# Calculated effective electron mass, Debye temperature, lattice parameter c and lattice parameter b of crystals of space group Cmc2_1 that contain sulfur

The table reports effective electron mass, Debye temperature, lattice parameter c and lattice parameter b for 8 crystals of space group Cmc2_1 that contain sulfur. These values were not measured but calculated, with PBEsol in VASP.

\begin{tabular}{lrrrr}
\hline
crystal & electron mass (mₑ) & elastic Debye temperature (K) & c (Å) & b (Å) \\
\hline
RbNaS3 & 0.56 & 215.4 & 8.389 & 8.9370 \\
Cs2S3 & 0.66 & 138.7 & 7.961 & 10.9905 \\
CsRbS3 & 0.67 & 162.3 & 7.800 & 10.4014 \\
CsKS3 & 0.70 & 184.7 & 7.670 & 10.0941 \\
RbKS3 & 0.60 & 212.2 & 7.476 & 10.0055 \\
Li2S3 & 0.59 & 334.0 & 7.038 & 7.8403 \\
Mg3Se2S & 0.21 & 265.2 & 6.653 & 7.1919 \\
Mg2CdSeS2 & 0.21 & 252.4 & 6.647 & 7.1138 \\
\hline
\end{tabular}

An inverse relation between Debye temperature and lattice parameter b is seen: the crystals with a higher Debye temperature mostly show a smaller lattice parameter b. One deviation is seen for Li2S3 compared with Mg2CdSeS2: the Debye temperature is higher for Li2S3 (334.0 K) than for Mg2CdSeS2 (252.4 K), whereas the lattice parameter b of Li2S3 (7.8403 Å) is larger than that of Mg2CdSeS2 (7.1138 Å). When the table is divided into the 3 crystals that contain caesium and the others, mean Debye temperatures of 161.9 K and 255.8 K are found, respectively. Values of the Debye temperature range from 138.7 K for Cs2S3 to 334.0 K for Li2S3.